Maximum gap near the Fermi level, distance to the site's neighbours, substitution energy and change in volume per atom computed for point defects in crystals that contain copper

This table contains calculated values of maximum gap near the Fermi level, distance to the site's neighbours, substitution energy and change in volume per atom for 9 point defects in crystals that contain copper. The calculations used PBEsol and were carried out in the unnamed plane-wave code.

<table>
<tr><th>crystal</th><th>crystal structure</th><th>defect</th><th>max. gap near the Fermi level (eV)</th><th>mean distance to neighbours (Å)</th><th>substitution energy (eV)</th><th>change in volume (%)</th></tr>
<tr><td>Cu2ZnSnSe4</td><td>I-4</td><td>Lu-doped, cell of 32 atoms</td><td>0.214</td><td>2.649</td><td>-2.3</td><td>0.3</td></tr>
<tr><td>CuBS2</td><td>I-42d</td><td>O-doped, cell of 32 atoms</td><td>1.641</td><td>1.424</td><td>-1.5</td><td>-1.0</td></tr>
<tr><td>Al2CuAgTe4</td><td>I-4</td><td>P-doped, cell of 32 atoms</td><td>1.103</td><td>2.327</td><td>0.6</td><td>-2.3</td></tr>
<tr><td>CuBC4N4</td><td>P-43m</td><td>Ag-doped, cell of 40 atoms</td><td>3.289</td><td>2.170</td><td>1.0</td><td>4.2</td></tr>
<tr><td>InCuO2</td><td>R-3m</td><td>Zn-doped, cell of 28 atoms</td><td>0.591</td><td>2.128</td><td>1.1</td><td>-2.3</td></tr>
<tr><td>MgCu2SiS4</td><td>Pmn2_1</td><td>In-doped, cell of 32 atoms</td><td>1.575</td><td>2.437</td><td>1.2</td><td>2.7</td></tr>
<tr><td>ZnCu2SiSe4</td><td>I-4</td><td>In-doped, cell of 32 atoms</td><td>0.393</td><td>2.637</td><td>1.5</td><td>2.7</td></tr>
<tr><td>ZnCu2SiS4</td><td>Pmn2_1</td><td>In-doped, cell of 32 atoms</td><td>0.548</td><td>2.624</td><td>1.6</td><td>2.7</td></tr>
<tr><td>YCuO2</td><td>R-3m</td><td>S-doped, cell of 52 atoms</td><td>2.506</td><td>2.008</td><td>2.9</td><td>1.5</td></tr>
</table>

A larger maximum gap near the Fermi level is mostly accompanied by a smaller distance to the site's neighbours. Ag-doped CuBC4N4 and O-doped CuBS2 deviate from this tendency. Ag-doped CuBC4N4 has the larger maximum gap near the Fermi level of the two (3.289 eV against 1.641 eV), yet its distance to the site's neighbours is larger than that of O-doped CuBS2 (2.170 Å against 1.424 Å). Maximum gap near the Fermi level ranges from 0.214 eV for Lu-doped Cu2ZnSnSe4 to 3.289 eV for Ag-doped CuBC4N4.

All defects are treated as neutral, with energies given for exchange of atoms with the pure elements.